## Comparison of minimum direct gaps across crystals that contain yttrium

This page collects the minimum direct gaps of 11 crystals that contain yttrium, as calculated with HSE06@PBE in GPAW. The geometries used here come from an earlier relaxation with r2SCAN. The mean atomic mass depends only on the formula, so it is not an outcome of the calculations.

| crystal | structure | mean atomic mass (u) | minimum direct gap (eV) |
|---|---|---|---|
| YBO3 | cubic perovskite | 29.54 | 5.341 |
| YB3O6 | Ibam | 21.73 | 7.299 |
| LaY5Al2O12 | Cm | 41.47 | 6.265 |
| Y2TaNbO8 | C2 | 48.30 | 5.962 |
| Y4SiO8 | C2/m | 39.36 | 5.282 |
| YAlIn2O6 | R3 | 44.15 | 3.965 |
| YNbO4 | Cmmm | 40.97 | 4.450 |
| YAlN2 | P3m1 | 35.98 | 3.591 |
| YTaO4 | P2/c | 55.64 | 6.377 |
| YNbO4 | P2/c | 40.97 | 5.792 |
| NaLiY2Te4 | Cm | 89.77 | 1.839 |

In this set, NaLiY2Te4 has the smallest minimum direct gap, at 1.839 eV, and YB3O6 the largest minimum direct gap, at 7.299 eV. There is no clear trend linking the mean atomic mass to the minimum direct gap in this set. Some of these crystals exist only on paper, and calculations like these do not show which of them can be made.